Below, 15 films with (11-20) faces are compared by their surface energy, density of states near the Fermi level and work function, each calculated with PBEsol as implemented in ABINIT.

| crystal | crystal structure | film | surface energy (J/m²) | DOS within 0.2 eV of the Fermi level (states/eV per atom) | work function (eV) |
|---|---|---|---|---|---|
| Ce2AsP(11-20) | R-3m | 4.1 Å | 1.343 | 3.49 | 2.674 |
| Ce2SO2(11-20) | P-3m1 | 3.9 Å | 1.038 | 2.75 | 2.176 |
| Ti2C(11-20) | R-3m | 6.1 Å | 3.189 | 1.22 | 3.173 |
| NbN(11-20) | WC type | 4.4 Å | 3.253 | 0.89 | 3.874 |
| PtTeSe(11-20) | P3m1 | 7.8 Å | 1.005 | 0.67 | 5.056 |
| K2Sn2TeC(11-20) | P3m1 | 3.8 Å | 0.178 | 0.66 | 3.017 |
| VGe2Sb(11-20) | R3m | 5.5 Å | 0.697 | 0.52 | 4.275 |
| CaSi2(11-20) | R-3m | 3.9 Å | 0.949 | 0.47 | 3.664 |
| BaSi2(11-20) | P-3m1 | 4.0 Å | 0.711 | 0.47 | 3.357 |
| InAg(11-20) | WC type | 11.1 Å | 0.574 | 0.38 | 4.059 |
| Al4Ag3(11-20) | R3m | 4.4 Å | 1.103 | 0.37 | 4.500 |
| Al5Ag2(11-20) | R-3m | 7.2 Å | 1.104 | 0.35 | 4.090 |
| Ag(11-20) | R-3m | 8.6 Å | 1.191 | 0.34 | 4.287 |
| AlAg(11-20) | R-3m | 7.3 Å | 1.005 | 0.32 | 4.423 |
| WSiC2(11-20) | P6_3mc | 7.7 Å | 2.159 | 0.30 | 4.764 |

Of all entries, PtTeSe(11-20) shows the largest work function, 5.056 eV, and Ce2SO2(11-20) the smallest, 2.176 eV. Broadly, crystals with a higher density of states near the Fermi level tend to have a smaller work function.

PtTeSe(11-20) does not fit this tendency: its density of states near the Fermi level is higher than that of Al5Ag2(11-20) (0.67 states/eV per atom against 0.35 states/eV per atom), yet its work function is larger (5.056 eV against 4.090 eV). The density of states near the Fermi level of PtTeSe(11-20), 0.67 states/eV per atom, is close to that of K2Sn2TeC(11-20), 0.66 states/eV per atom. Their work function values, however, are clearly apart (5.056 eV for PtTeSe(11-20) and 3.017 eV for K2Sn2TeC(11-20)).